Band gap, density of states near the Fermi level and mean nearest-neighbour distance of crystals that contain oxygen

The table listed the band gap, density of states near the Fermi level and mean nearest-neighbour distance of 8 crystals that contain oxygen, calculated with LDA in VASP.

| crystal | structure | band gap (eV) | DOS within 0.2 eV of the Fermi level (states/eV per atom) | mean nearest-neighbour distance (Å) |
|---|---|---|---|---|
| SrCaRu2O6 | Imm2 | 0.000 | 0.9 | 2.0283 |
| HfTi2N2O | I4mm | 0.000 | 0.5 | 2.0783 |
| HfMoCO | P3m1 | 0.000 | 0.4 | 2.1955 |
| NbSiO4 | I-4m2 | 0.000 | 0.5 | 1.8081 |
| TaSnPb2O6 | P4/mmm | 0.000 | 0.4 | 2.1661 |
| CoNiC2O6 | R-3 | 0.000 | 0.6 | 1.4345 |
| Sn2CO | R-3m | 0.000 | 0.4 | 2.4002 |
| Al2SeO2 | I4/mmm | 0.000 | 0.1 | 2.1110 |

The mean nearest-neighbour distance ranged from 1.4345 Å for CoNiC2O6 to 2.4002 Å for Sn2CO. The table showed a tendency for crystals of larger mean nearest-neighbour distance to have a lower density of states near the Fermi level. Not every crystal followed this tendency. HfMoCO, with a mean nearest-neighbour distance of 2.1955 Å, had a larger mean nearest-neighbour distance than Al2SeO2 (2.1110 Å), yet its density of states near the Fermi level of 0.4 states/eV per atom was higher than the 0.1 states/eV per atom of Al2SeO2.

LDA usually gives band gaps smaller than those measured, and this was expected to apply here as well. Whether every one of these crystals can be made was not shown by these calculations. Some of them exist only on paper.